Maximum atomic spin moment and maximum gap near the Fermi level for a set of point defects in crystals that contain nitrogen

Calculations with r2SCAN in VASP give the maximum atomic spin moment and maximum gap near the Fermi level for each of the 16 point defects in crystals that contain nitrogen in the table. These calculations use structures that had already been relaxed with LDA.

| crystal | crystal structure | defect | max. spin moment of an atom (μB) | max. gap near the Fermi level (eV) |
|---|---|---|---|---|
| Ga2InN3 | P3m1 | Fe-doped, cell of 24 atoms | 3.87 | 0.7 |
| SiGeSnN4 | P2_1/m | Ge vacancy, cell of 27 atoms | 0.70 | 0.8 |
| Sc3AlInN5 | R3m | Hg-doped, cell of 40 atoms | 0.12 | 0.9 |
| Sc2AlInN4 | P2/m | Mn-doped, −0.5% biaxial strain in the (001) plane, cell of 32 atoms | 2.04 | 1.0 |
| ScAlN2 | R3m | Si-doped, cell of 28 atoms | 0.22 | 1.0 |
| SiGeN2O | Cm | N vacancy (next to 2 Ge and 1 Si), cell of 29 atoms | 0.20 | 1.5 |
| Si5GeN8 | I-4 | Bi-doped, cell of 28 atoms | 0.15 | 1.6 |
| Si2GeN4 | R3m | In-doped, cell of 28 atoms | 0.16 | 1.8 |
| GaAl3N4 | P3m1 | Al vacancy (site 1 of 3), cell of 31 atoms | 0.51 | 1.9 |
| NaCNO | R3m | Hg-doped, cell of 32 atoms | 0.42 | 2.0 |
| GaAlN2 | P3m1 | H interstitial, cell of 37 atoms | 0.28 | 2.4 |
| Mg2SiSnN4 | I-4 | Mg-on-Si antisite, cell of 32 atoms | 0.27 | 2.5 |
| Ge3N4 | Fd-3m | Ga-doped, cell of 28 atoms | 0.09 | 2.7 |
| AlBN2 | P-4m2 | Al vacancy, −1.2% biaxial strain in the (001) plane, cell of 63 atoms | 0.19 | 2.8 |
| Si3N4 | P6_3/m | Si vacancy, cell of 27 atoms | 0.74 | 3.5 |
| Si3Ge3N8 | Pm | Ga-doped, cell of 28 atoms | 0.20 | 3.6 |

The largest maximum gap near the Fermi level belongs to Ga-doped Si3Ge3N8, at 3.6 eV. The smallest maximum gap near the Fermi level belongs to Fe-doped Ga2InN3, at 0.7 eV. Sorting the crystals by maximum atomic spin moment leaves the maximum gap near the Fermi level without any clear order, so the two appear unrelated in this set. If we take only the 3 crystals that contain indium, the mean maximum gap near the Fermi level is 0.9 eV. The crystals outside this group give a mean of 2.2 eV.